### Effective hole mass and minimum direct gap across crystals that contain antimony

We ran PBEsol in SIESTA on 15 crystals that contain antimony. What came out is the effective hole mass and minimum direct gap you see in the table. Before these runs, the structures had already been relaxed, using r2SCAN.

```json
[
  {"crystal": "Mg2BiSb3O12 (Cmm2)", "hole mass (mₑ)": 1.572, "minimum direct gap (eV)": 0.38},
  {"crystal": "Mg2Ge2Sb3P (C2)", "hole mass (mₑ)": 0.108, "minimum direct gap (eV)": 0.48},
  {"crystal": "K2NbSbO6 (Pmm2)", "hole mass (mₑ)": 1.308, "minimum direct gap (eV)": 1.40},
  {"crystal": "Zn2Si2SbAsP2 (P1)", "hole mass (mₑ)": 0.184, "minimum direct gap (eV)": 0.82},
  {"crystal": "Mg2TaSb3O12 (Cmm2)", "hole mass (mₑ)": 1.609, "minimum direct gap (eV)": 1.77},
  {"crystal": "TlSbO3 (R-3)", "hole mass (mₑ)": 2.268, "minimum direct gap (eV)": 1.07},
  {"crystal": "Zn2Ge2SbAsP2 (P1)", "hole mass (mₑ)": 0.103, "minimum direct gap (eV)": 0.50},
  {"crystal": "LaSc2SbO6 (R32)", "hole mass (mₑ)": 1.723, "minimum direct gap (eV)": 1.09},
  {"crystal": "Al4Sb3As (R3m)", "hole mass (mₑ)": 0.187, "minimum direct gap (eV)": 0.47},
  {"crystal": "ScSbO3 (R-3)", "hole mass (mₑ)": 3.008, "minimum direct gap (eV)": 2.88},
  {"crystal": "LuSbO3 (R-3)", "hole mass (mₑ)": 3.797, "minimum direct gap (eV)": 3.17},
  {"crystal": "BiSbO3 (R-3)", "hole mass (mₑ)": 1.282, "minimum direct gap (eV)": 2.35},
  {"crystal": "Mg2Sb3AsO12 (Cmm2)", "hole mass (mₑ)": 1.801, "minimum direct gap (eV)": 0.91},
  {"crystal": "B5Sb3As2 (Imm2)", "hole mass (mₑ)": 0.227, "minimum direct gap (eV)": 0.83},
  {"crystal": "Sc2NbSbO8 (Cm)", "hole mass (mₑ)": 6.609, "minimum direct gap (eV)": 3.39}
]
```

Now compare the minimum direct gap with the effective hole mass. A larger minimum direct gap mostly comes with a larger effective hole mass. The trend isn't perfect. Compare BiSbO3 with Mg2Sb3AsO12. Minimum direct gap: 2.35 eV and 0.91 eV. Effective hole mass: 1.282 mₑ and 1.801 mₑ. So BiSbO3 has the larger minimum direct gap, but its effective hole mass is smaller. Now group them. Crystals that contain scandium: 3 of them, mean minimum direct gap 2.45 eV. All the others: mean minimum direct gap 1.18 eV.